# Calculated density and volume per atom of crystals that contain titanium

For 9 crystals that contain titanium, we collect here the density and volume per atom as calculated with PBE using VASP. The mean atomic mass is included for reference. It follows from the formula and is not an outcome of the calculations.

| crystal | mean atomic mass (u) | density (g/cm³) | volume per atom (Å³) |
|---|---|---|---|
| TiH2Cl (P4/mmm) | 21.33 | 2.2 | 15.80 |
| TiBrF3 (I4/mcm) | 36.95 | 3.3 | 18.80 |
| Ti2Be (R-3m) | 34.92 | 3.9 | 15.04 |
| SrTi2O4 (spinel) | 35.34 | 4.4 | 13.30 |
| Ti6C (Fm-3m) | 42.74 | 4.6 | 15.38 |
| BaTiO3 (Amm2) | 46.64 | 5.7 | 13.53 |
| Zr3TiN4 (Pm-3m) | 47.20 | 6.8 | 11.61 |
| TiWN2 (P-3m1) | 64.93 | 10.8 | 9.97 |
| TiTa3N4 (P-6m2) | 80.84 | 12.6 | 10.69 |

Broadly, crystals with a higher mean atomic mass also tend to have a higher density. Still, there are departures from the trend, such as TiBrF3 and Ti2Be. Here TiBrF3 has the higher mean atomic mass, at 36.95 u against 34.92 u, while its density is lower, at 3.3 g/cm³ against 3.9 g/cm³. A volume per atom of 18.80 Å³ for TiBrF3, against 15.04 Å³ for Ti2Be, is why TiBrF3 ends up less dense even though its atoms are heavier. Density is mean atomic mass divided by volume per atom, and here the volume difference outweighs the mass difference.